Listed below are the minimum direct gap and ionisation energy of 14 films with (100) faces. All values were calculated with r2SCAN+D3(BJ) in VASP. All crystal structures were relaxed beforehand with PBE.

```
crystal,crystal structure,film,minimum direct gap (eV),ionisation energy (eV)
BaCdSbF(100),P4/nmm,9.3 Å,1.081,3.335
CuSbS2(100),Pnma,9.2 Å,0.453,4.645
In3SbP2(100),I-4m2,6.6 Å,0.868,4.893
In2AsP(100),Pmn2_1,8.6 Å,1.315,5.315
AgInTe2(100),P-42_1m,14.7 Å,1.122,5.355
Al2GaAs2N(100),Imm2,5.7 Å,1.044,5.417
CdHg4Se5(100),I-4m2,8.9 Å,0.889,5.671
Al3AsP2(100),I-4m2,3.9 Å,2.579,6.051
In2SeS2(100),C2,9.9 Å,1.281,6.199
ZnCd2S3(100),I-4m2,8.1 Å,2.180,6.226
MgH2(100),rutile,11.3 Å,4.153,6.395
CdSO4(100),Pmn2_1,13.2 Å,3.695,8.015
SnSiO4(100),I-4,8.0 Å,3.645,8.816
SiO2(100),rutile,10.6 Å,5.348,9.073
```

Among these crystals, SiO2(100) has the highest ionisation energy, at 9.073 eV, and BaCdSbF(100) the lowest ionisation energy, at 3.335 eV. Crystals with a larger minimum direct gap tend to have a higher ionisation energy. In2AsP(100) runs against this tendency: its minimum direct gap is larger than that of CdHg4Se5(100) (1.315 eV vs. 0.889 eV), but its ionisation energy is lower (5.315 eV vs. 5.671 eV). For the 3 crystals that contain oxygen, the mean ionisation energy is 8.635 eV, compared with 5.409 eV for the rest.